**Density, volume per atom and band gap for a set of crystals of space group I4_1/amd that contain oxygen**

The density, volume per atom and band gap of 6 crystals of space group I4_1/amd that contain oxygen were computed with VASP 6.6.1, using PBE, and are shown in the following table.

```
crystal,density (g/cm³),volume per atom (Å³),band gap (eV)
ZrO2,4.68,14.57,3.91
PbO2,7.87,16.83,0.00
SiO2,3.77,8.82,5.81
Pb2O,10.50,22.69,0.00
La2O,6.68,24.36,0.00
CaC4O4,2.01,13.95,3.78
```

If one sorts the crystals by band gap, the volume per atom mostly moves the other way: a larger band gap tends to come with a smaller volume per atom. The tendency does not hold for ZrO2 and CaC4O4. With 3.91 eV against 3.78 eV, ZrO2 has the larger band gap, but with 14.57 Å³ against 13.95 Å³, its volume per atom is larger.